I ran PBE calculations in VASP for 19 crystals of four elements, and the table below gives the density and density of states near the Fermi level that came out of them.

```
crystal      structure  density (g/cm³)  DOS within 0.2 eV of the Fermi level (states/eV per atom)
LaAlAu3Ge         P2/m             11.1                                                      0.399
ZrHfSnSe6         P3m1              6.2                                                      0.388
EuBi2ClO4       P4/mmm              7.9                                                      0.526
Ti2Mo2CN3         Pmm2              7.1                                                      0.566
NbCrW2C4          Pmm2             11.3                                                      0.387
CaRuSeO2        P4/mmm              5.1                                                      0.570
Ni3Pd2PtSi3         Pm              9.3                                                      0.240
TiRu3CN3          P3m1              8.1                                                      0.561
Pt4PbBi2Sb        Pmm2             13.8                                                      0.453
In4As2PN           R3m              5.4                                                      0.101
CuSnTeSe           R3m              6.8                                                      0.403
Hf2TiVN4          P2/m             10.1                                                      0.395
MnFeNi3Pd3        P4mm              9.6                                                      0.701
MnFeCo2Ni4       P-4m2              8.6                                                      0.944
MnFeCoNi          P4mm              8.0                                                      0.876
Mn2Fe2Ni3Pd       Pmmm              8.4                                                      1.072
CoNiRuGe6         P3m1              7.5                                                      0.498
MnCu2SnTe4       I-42m              5.6                                                      0.267
MnFe4Ni3Pd2       P4mm              8.8                                                      0.778
```

Sorting the table by density does not bring the density of states near the Fermi level into any recognisable order. Mn2Fe2Ni3Pd comes out with the highest density of states near the Fermi level in the table (1.072 states/eV per atom), and In4As2PN with the lowest density of states near the Fermi level (0.101 states/eV per atom). Among the crystals that contain iron, of which there are 5, the mean density of states near the Fermi level comes to 0.874 states/eV per atom. The other crystals have a mean of 0.411 states/eV per atom.